**A table of titanium-doped crystals with their change in volume per atom and distance to the site's neighbours**

The following table holds 12 titanium-doped crystals. For each of them the change in volume per atom and distance to the site's neighbours were calculated with PBE, and the program used was VASP 6.6.1.

| crystal | crystal structure | defect | change in volume (%) | mean distance to neighbours (Å) |
|---|---|---|---|---|
| TaTe4 | Cccm | Ti-doped, cell of 30 atoms | 0.1 | 2.88 |
| GaBi | zinc blende | Ti-doped, cell of 32 atoms | 0.3 | 2.79 |
| TaNbN2 | Imm2 | Ti-doped, cell of 36 atoms | -0.6 | 2.22 |
| Cs2AgBiCl6 | Fm-3m | Ti-doped, cell of 40 atoms | -2.6 | 2.46 |
| W3MoSi7Ge | Amm2 | Ti-doped, cell of 24 atoms | 0.4 | 2.63 |
| ScZnInO4 | R3m | Ti-doped, cell of 28 atoms | -0.8 | 1.94 |
| TaNb2N3 | P-6m2 | Ti-doped, cell of 24 atoms | -0.9 | 2.22 |
| ZrHfC2 | R-3m | Ti-doped, cell of 28 atoms | -1.2 | 2.28 |
| Nb2C | CdI2 type | Ti-doped, cell of 27 atoms | -0.4 | 2.17 |
| NaTa2AgS6 | C2/m | Ti-doped, cell of 30 atoms | -0.7 | 2.57 |
| AlInO3 | R32 | Ti-doped, cell of 40 atoms | 1.7 | 2.04 |
| Hf5Si3N | P6_3/mcm | Ti-doped, cell of 36 atoms | -0.9 | 2.70 |

Of all the crystals in the table, Ti-doped TaTe4 has the largest distance to the site's neighbours, 2.88 Å, and Ti-doped ScZnInO4 the smallest, 1.94 Å. Knowing the change in volume per atom of a crystal in this table tells us little about its distance to the site's neighbours. The mean distance to the site's neighbours is 2.20 Å for the 3 crystals that contain niobium and 2.48 Å for all the others.